The table below lists the minimum direct gap and formation energy of 8 crystals of space group I4/mmm, all calculated with r2SCAN in the unnamed code.

```
crystal    minimum direct gap (eV)  formation energy (eV/atom)
Zr3GeO8                       0.29                     -2.9594
Sc3GaN4                       0.96                     -1.6340
Ba2HfSe4                      1.02                     -2.0364
HgPb2Cl6                      2.24                     -1.0060
SiPb2O4                       2.54                     -1.8030
Sr4Ti3O10                     2.61                     -3.4179
Cd2SiO4                       2.67                     -1.8179
BaO2                          2.69                     -2.0883
```

Of all the entries, HgPb2Cl6 comes out with the highest formation energy (-1.0060 eV/atom) and Sr4Ti3O10 with the lowest formation energy (-3.4179 eV/atom). We see no consistent pattern between the minimum direct gap and the formation energy among these entries. Taking only the 5 crystals that contain oxygen, the mean formation energy is -2.4173 eV/atom. For the others it is -1.5588 eV/atom.